### Calculated bulk modulus and elastic constant C13 of crystals that contain gallium

The table lists the bulk modulus and elastic constant C13 of 14 crystals that contain gallium. All values were calculated with MACE-MPA-0 in MACE 0.3.16.

```
crystal,bulk modulus (GPa),C13 (GPa)
LaGa2BiO6 (P-3m1),136.7,132
Ti2AlGaO6 (R3),180.0,117
Y2GaTlO6 (R3),137.4,96
AlGa2N3 (P-3m1),216.4,86
CsGaRe2O6 (P4/mmm),147.9,82
Al4GaP5 (I-4m2),92.5,75
Sc2Ga4FeGe2 (I4/mmm),88.2,65
AlGaIn2P4 (P-42m),80.9,64
Ga4InSb5 (I-4),47.4,38
Ga8Sb3As3P2 (P3m1),57.3,32
Sr6GaN5 (P6_3/mcm),60.2,29
AlGa2Sb3 (P3m1),50.6,27
Ca2GaAuO4 (P4/mmm),97.8,17
AlGa3SbN3 (P3m1),71.8,10
```

Where the bulk modulus is higher, the elastic constant C13 is mostly higher too. Ca2GaAuO4 and Ga4InSb5 do not fit the tendency. The bulk modulus is 97.8 GPa for Ca2GaAuO4 and 47.4 GPa for Ga4InSb5. The elastic constant C13 is 17 GPa for Ca2GaAuO4 and 38 GPa for Ga4InSb5, so the elastic constant C13 of Ca2GaAuO4 is lower. Likewise, AlGa2N3 has a higher bulk modulus than LaGa2BiO6, at 216.4 GPa compared with 136.7 GPa. Its elastic constant C13 of 86 GPa is nevertheless lower than the 132 GPa of LaGa2BiO6. Averaged over the 4 crystals that contain antimony, the elastic constant C13 is 27 GPa. Averaged over all others, it is 76 GPa.

These results do not settle whether each crystal can be made. Some are purely theoretical.